The table lists Debye temperature, density, shear modulus and Poisson's ratio for 16 crystals of space group Cm. All values were calculated at the GFN1-xTB level with tblite.

| crystal | elastic Debye temperature (K) | density (g/cm³) | shear modulus (GPa) | Poisson's ratio |
|---|---|---|---|---|
| Al2Ga6As7P | 293.6 | 4.6 | 29.31 | 0.2785 |
| Ga4InAs2P3 | 319.3 | 4.5 | 34.26 | 0.2806 |
| Ga3SbAs2P2 | 290.7 | 5.1 | 30.84 | 0.2856 |
| Al2Ga2InAsP4 | 358.2 | 3.7 | 34.68 | 0.2861 |
| Si3Ge7 | 344.8 | 4.2 | 37.02 | 0.2867 |
| Al2Ga4SbAs2P3 | 322.8 | 4.1 | 31.95 | 0.2869 |
| Si5Ge5PbC | 347.0 | 4.6 | 38.96 | 0.2939 |
| Si4Ge5Sn | 339.0 | 4.1 | 35.65 | 0.2943 |
| Si6GeSn | 408.1 | 3.2 | 39.48 | 0.2965 |
| Si3Ge2Sn | 342.2 | 4.0 | 35.36 | 0.2972 |
| Si6Ge5Sn | 351.2 | 3.8 | 34.99 | 0.3006 |
| Al5InAs2P4 | 357.3 | 3.3 | 30.05 | 0.3027 |
| Si7Ge4Sn3 | 328.0 | 4.1 | 33.45 | 0.3060 |
| Ge3Sn | 261.1 | 5.3 | 28.93 | 0.3133 |
| Al2In3AsP4 | 298.4 | 4.1 | 27.57 | 0.3159 |
| Ge3Sn2 | 239.9 | 5.5 | 25.93 | 0.3291 |

- On the whole, the Debye temperature is lower in crystals whose density is higher.
- Si5Ge5PbC and Al2Ga4SbAs2P3 go against this tendency. Si5Ge5PbC has the higher density (4.6 g/cm³ against 4.1 g/cm³), but its Debye temperature is higher (347.0 K against 322.8 K).
- The tendency also fails for Si3Ge7 and Si7Ge4Sn3. Si3Ge7 has a higher density than Si7Ge4Sn3 (4.2 g/cm³ vs. 4.1 g/cm³). Its Debye temperature, however, is higher than that of Si7Ge4Sn3 (344.8 K vs. 328.0 K).
- The Debye temperature ranges from 239.9 K for Ge3Sn2 to 408.1 K for Si6GeSn.
- 7 crystals in the table contain silicon. Their mean Debye temperature is 351.5 K, compared with 304.6 K for the remaining ones.